# Calculated volume per atom and minimum direct gap of crystals of space group I-4m2

For 8 crystals of space group I-4m2, the table gives volume per atom and minimum direct gap. The values come from PBE calculations run in VASP.

\begin{tabular}{lrr}
\hline
crystal & volume per atom (Å³) & minimum direct gap (eV) \\
\hline
ZrTiO4 & 13.1 & 2.48 \\
ScAl2N3 & 11.9 & 2.45 \\
NaAlH4 & 12.2 & 2.28 \\
Li2TiPbO4 & 12.7 & 1.44 \\
Na2TiPbO4 & 13.6 & 1.29 \\
K2TiPbO4 & 16.0 & 0.92 \\
La3Ge2N3O4 & 13.0 & 0.92 \\
Ga2TlP3 & 23.1 & 0.33 \\
\hline
\end{tabular}

As a rule, the entries with a larger volume per atom are those with a smaller minimum direct gap. Compare ZrTiO4 with NaAlH4. ZrTiO4 has the larger volume per atom, 13.1 Å³ against 12.2 Å³, and still its minimum direct gap of 2.48 eV is larger than the 2.28 eV of NaAlH4. Along the series Li2TiPbO4 1.44 eV, Na2TiPbO4 1.29 eV, K2TiPbO4 0.92 eV, where one element moves down its group, the minimum direct gap falls at each step.

PBE tends to overestimate volumes slightly, and the densities it gives are therefore slightly too low. These results say nothing about whether every crystal here can be made. Some are known only on paper.